Computed Poisson's ratio and elastic constant C44 of crystals of four elements

This entry collects Poisson's ratio and elastic constant C44 of 11 crystals of four elements, each obtained with PBEsol in VASP.

| crystal | structure | Poisson's ratio | C44 (GPa) |
|---|---|---|---|
| Na4SrSe2I2 | P4/mmm | 0.367 | 5 |
| Cd4TeSeS2 | P3m1 | 0.373 | 12 |
| ZnCd5Te4Se2 | P3m1 | 0.350 | 13 |
| Mg2AlCuSe4 | I-42m | 0.349 | 25 |
| Mg2AlAgS4 | I-42m | 0.364 | 27 |
| Ga3InAs2N2 | P3m1 | 0.315 | 28 |
| Al2InCuO4 | P-6m2 | 0.281 | 44 |
| CaAlPO | P6_3mc | 0.255 | 47 |
| Mg4TiSiO8 | P3m1 | 0.289 | 56 |
| ScGaInN3 | P3m1 | 0.281 | 96 |
| AlSiCN | P3m1 | 0.223 | 114 |

The Poisson's ratio tends to run against the elastic constant C44: a higher elastic constant C44 usually comes with a lower Poisson's ratio. Compare Mg4TiSiO8 with Al2InCuO4: the elastic constant C44 is 56 GPa against 44 GPa, while the Poisson's ratio is 0.289 against 0.281, so the Poisson's ratio of Mg4TiSiO8 is higher despite its higher elastic constant C44.